## Results for crystals that contain gallium: transverse speed of sound, mean nearest-neighbour distance and band gap

Below are calculated values of transverse speed of sound, mean nearest-neighbour distance and band gap for 12 crystals that contain gallium. All calculations used vdW-DF-cx in SIESTA.

```
crystal	structure	transverse speed of sound (km/s)	mean nearest-neighbour distance (Å)	band gap (eV)
VGa	P4/mmm	2.9	2.638	0.0
GaTlSb2	P-4m2	1.6	2.756	0.0
AlGa2Sb3	I-4m2	2.4	2.681	0.3
GaAgTe2	P-4m2	1.7	2.698	0.0
AgGaS2	P-4m2	1.9	2.374	0.7
NaGa2TlTe4	I422	1.7	2.873	0.8
Sc2GaInS6	R3	2.7	2.489	1.6
GaAlN2	P3m1	4.9	1.919	2.8
ScGa3	Cu3Au type	2.6	2.889	0.0
Sc2GaInSe6	R3	2.1	2.626	1.1
AlGa2As3	I-4m2	3.0	2.483	0.7
GaN	wurtzite	4.2	1.962	1.8
```

Of all entries, GaAlN2 has the highest transverse speed of sound (4.9 km/s). The lowest belongs to GaTlSb2 (1.6 km/s). Crystals with a larger mean nearest-neighbour distance mostly have a lower transverse speed of sound. VGa departs from the tendency relative to AgGaS2: a larger mean nearest-neighbour distance (2.638 Å against 2.374 Å) with a higher transverse speed of sound (2.9 km/s against 1.9 km/s).